Here 7 crystals that contain tantalum are set side by side by their formation energy and mean nearest-neighbour distance. Every value was computed with r2SCAN+rVV10 using VASP.

| crystal | structure | formation energy (eV/atom) | mean nearest-neighbour distance (Å) |
|---|---|---|---|
| TaPt2Te3Se3 | P3m1 | -0.46 | 2.6201 |
| TaCoSi | half-Heusler | -0.62 | 2.4181 |
| TaW2Se4S2 | P3m1 | -0.62 | 2.5061 |
| TaMoTeS3 | P3m1 | -0.94 | 2.4937 |
| TaW2MoS8 | Pmm2 | -1.06 | 2.4167 |
| TaWS4 | Cm | -1.12 | 2.4256 |
| Ca2TaBiO6 | Pmm2 | -2.63 | 2.0533 |

The largest mean nearest-neighbour distance in the table belongs to TaPt2Te3Se3, at 2.6201 Å, while Ca2TaBiO6 sits at the other end with 2.0533 Å. Broadly speaking, a larger mean nearest-neighbour distance goes hand in hand with a higher formation energy in this table. Not every crystal follows suit. Although TaMoTeS3 exceeds TaCoSi in mean nearest-neighbour distance, with 2.4937 Å against 2.4181 Å, its formation energy of -0.94 eV/atom is lower than that of TaCoSi, which is -0.62 eV/atom.